The Debye temperature, Young's modulus and mean nearest-neighbour distance given here for 16 crystals that contain carbon are calculated values, obtained with PET-OMat-S in UPET. The mean atomic mass is not a result of the calculations but follows from the chemical formula.

| crystal | elastic Debye temperature (K) | Young's modulus (GPa) | mean atomic mass (u) | mean nearest-neighbour distance (Å) |
|---|---|---|---|---|
| Na2Zn2SeC (P4mm) | 229.2 | 35.76 | 45 | 2.47 |
| ZnCdC2S6 (R-3) | 267.0 | 42.18 | 39 | 1.90 |
| TiTaSiC (R3m) | 317.5 | 115.63 | 67 | 2.29 |
| CdCoC2S6 (R-3) | 319.5 | 60.47 | 39 | 1.88 |
| Si5Ge4PbC2 (Cm) | 414.3 | 133.18 | 55 | 2.15 |
| TaWCN (P4/mmm) | 426.8 | 320.64 | 98 | 2.18 |
| TaNbC2 (Pmm2) | 459.8 | 275.03 | 74 | 2.27 |
| ZrMo2CN2 (P3m1) | 460.9 | 208.53 | 54 | 2.18 |
| Hf5NbCN5 (P3m1) | 494.0 | 365.52 | 89 | 2.26 |
| Ta3NiC4 (Immm) | 506.1 | 370.01 | 81 | 1.88 |
| Ta5NbC2N4 (Imm2) | 533.2 | 428.17 | 90 | 2.11 |
| ZrHf2CN2 (I4mm) | 535.3 | 382.55 | 81 | 2.28 |
| HfMoCN (R3m) | 543.1 | 380.13 | 75 | 2.20 |
| Ti2AlW2C3 (P3m1) | 558.4 | 336.61 | 66 | 2.22 |
| Ta3CrCN3 (Pm) | 599.2 | 504.25 | 81 | 2.16 |
| TiW2CN2 (Amm2) | 602.6 | 481.32 | 76 | 2.17 |

Crystals with a higher Young's modulus tend to have a higher Debye temperature as well. The tendency is not followed by Ta5NbC2N4 and Ti2AlW2C3. Although the Young's modulus of Ta5NbC2N4 is higher (428.17 GPa against 336.61 GPa), its Debye temperature is lower than that of Ti2AlW2C3 (533.2 K against 558.4 K).

TaWCN and ZrMo2CN2 constitute a further case that runs counter to the tendency. The Young's modulus is higher for TaWCN, at 320.64 GPa versus 208.53 GPa, whereas the Debye temperature is lower for TaWCN (426.8 K) than for ZrMo2CN2 (460.9 K). Among the crystals listed, TiW2CN2 has the highest Debye temperature, at 602.6 K, and Na2Zn2SeC the lowest, at 229.2 K. The mean Debye temperature is 524.4 K among the 8 crystals that contain nitrogen and 384.0 K among the others.